**Results of a calculation of Poisson's ratio, Debye temperature and refractive index for crystals that contain germanium**

We calculated the Poisson's ratio, Debye temperature and refractive index of 8 crystals that contain germanium with PBE as implemented in Quantum ESPRESSO, and the table that follows reports the values obtained.

<table>
<tr><th>crystal</th><th>structure</th><th>Poisson's ratio</th><th>elastic Debye temperature (K)</th><th>long-wavelength refractive index</th></tr>
<tr><td>NaLiSi2Ge2N6</td><td>Cm</td><td>0.24</td><td>722.64</td><td>2.1</td></tr>
<tr><td>SiGeS4</td><td>I-4</td><td>0.20</td><td>280.07</td><td>2.3</td></tr>
<tr><td>Ge2N2O</td><td>Cmc2_1</td><td>0.20</td><td>499.21</td><td>2.0</td></tr>
<tr><td>SiGeO4</td><td>Cmmm</td><td>0.22</td><td>889.83</td><td>2.0</td></tr>
<tr><td>SiGeO4</td><td>F-43m</td><td>0.36</td><td>510.83</td><td>1.5</td></tr>
<tr><td>MgGeN2</td><td>R-3m</td><td>0.19</td><td>792.34</td><td>2.5</td></tr>
<tr><td>LiSiGeN3</td><td>Cm</td><td>0.21</td><td>762.24</td><td>2.2</td></tr>
<tr><td>Cs2GeF6</td><td>Fm-3m</td><td>0.32</td><td>145.20</td><td>1.4</td></tr>
</table>

Crystals with a higher Poisson's ratio tend to have a lower refractive index, although the trend is not strict. Not all crystals follow the trend, as NaLiSi2Ge2N6 and Ge2N2O show. The Poisson's ratio is higher for NaLiSi2Ge2N6 (0.24 versus 0.20), but the refractive index of NaLiSi2Ge2N6, 2.1, is higher than that of Ge2N2O, 2.0. Averaged over the 4 crystals that contain nitrogen, the refractive index comes to 2.2, compared with 1.8 for the others. Within the table, MgGeN2 has the highest refractive index, at 2.5, while Cs2GeF6 has the lowest, at 1.4.